## Results for films with (100) faces: mean nearest-neighbour distance and surface energy

We calculated the mean nearest-neighbour distance and surface energy of 9 films with (100) faces with PET-MAD-S 1.6. The runs were done in UPET 0.3.1. The table below collects the results.

| crystal | crystal structure | film | mean nearest-neighbour distance (Å) | surface energy (J/m²) |
|---|---|---|---|---|
| CaPdBN(100) | P4/nmm | 16.8 Å | 1.8365 | 1.322 |
| TiAg4S4(100) | I-42m | 8.8 Å | 2.3689 | 0.555 |
| NbWO4(100) | Cmmm | 13.9 Å | 1.9653 | 1.828 |
| HfO2(100) | Pca2_1 | 10.5 Å | 2.0029 | 1.523 |
| AlIn6(100) | C2/m | 17.5 Å | 3.0697 | 0.358 |
| ZnHgF4(100) | Cmmm | 7.0 Å | 2.0913 | 0.372 |
| LaAlTe3(100) | I-4m2 | 8.8 Å | 2.7498 | 0.358 |
| CaMg2Sn2S5(100) | I4/mmm | 8.0 Å | 2.5691 | 0.415 |
| Sc3In2N5(100) | C2/m | 4.7 Å | 2.0509 | 3.118 |

In most cases, the crystals with a larger mean nearest-neighbour distance have a lower surface energy. The trend does not hold for Sc3In2N5(100) and CaPdBN(100). Sc3In2N5(100) has a mean nearest-neighbour distance of 2.0509 Å, which is larger than the 1.8365 Å of CaPdBN(100). Its surface energy of 3.118 J/m² is still higher than the 1.322 J/m² of CaPdBN(100).

ZnHgF4(100) and Sc3In2N5(100) have nearly the same mean nearest-neighbour distance, at 2.0913 Å and 2.0509 Å. Their surface energies differ clearly, at 0.372 J/m² and 3.118 J/m². Among these crystals, the mean nearest-neighbour distance is largest for AlIn6(100) (3.0697 Å). It is smallest for CaPdBN(100) (1.8365 Å).